This entry holds the formation energy and mean nearest-neighbour distance of 8 crystals of three elements, as calculated with PBEsol in VASP.

| crystal | structure | formation energy (eV/atom) | mean nearest-neighbour distance (Å) |
|---|---|---|---|
| Nb4CN4 | I4/m | -1.0264 | 2.1004 |
| Ga2In3P5 | R3m | -0.2502 | 2.4381 |
| V2InC | P6_3/mmc | -0.4362 | 2.2346 |
| Ru4GeC3 | R3m | 0.5045 | 1.9925 |
| BaPtO3 | P6_3mc | -1.6464 | 2.1617 |
| Ti5Ni3Si8 | Pm | -0.6372 | 2.3848 |
| Ca3GeO | Imma | -1.6410 | 2.4886 |
| InBiTe | P3m1 | -0.0766 | 3.0708 |

Across these crystals, the formation energy does not follow the mean nearest-neighbour distance in any obvious way. The formation energy is highest for Ru4GeC3, with 0.5045 eV/atom, and lowest for BaPtO3, with -1.6464 eV/atom.